# Maximum zone-centre phonon frequency without LO shift and lattice parameter a of crystals with the Heusler structure that contain aluminium

For this report, 19 crystals with the Heusler structure that contain aluminium were studied. Their maximum zone-centre phonon frequency without LO shift and lattice parameter a, as calculated with MACE-MPA-0 in MACE, are shown in the table.

\begin{tabular}{lrr}
\hline
crystal & max. phonon at Γ, no LO shift (cm⁻¹) & a (Å) \\
\hline
Al2CoCu & 316.2 & 5.791 \\
LiAl2Ni & 480.6 & 5.864 \\
Al2NiRu & 332.2 & 5.889 \\
AlNi2Mo & 264.9 & 5.911 \\
Al2CoPt & 305.0 & 5.942 \\
Al2CuRh & 306.3 & 5.970 \\
AlCu2W & 261.0 & 5.988 \\
Al2RhRu & 319.4 & 6.001 \\
AlCu2Pt & 248.5 & 6.004 \\
VAlOs2 & 309.0 & 6.018 \\
AlOs2Mo & 257.7 & 6.104 \\
MgAlIr2 & 336.0 & 6.117 \\
TaAlRu2 & 313.5 & 6.181 \\
NbAlRu2 & 316.6 & 6.195 \\
TaAlOs2 & 297.0 & 6.205 \\
NbAlOs2 & 302.4 & 6.218 \\
TiAlMo2 & 276.1 & 6.262 \\
TiAlW2 & 330.1 & 6.292 \\
MgSc2Al & 262.3 & 6.962 \\
\hline
\end{tabular}

For this set of crystals, the lattice parameter a does not follow the maximum zone-centre phonon frequency without LO shift in any obvious way.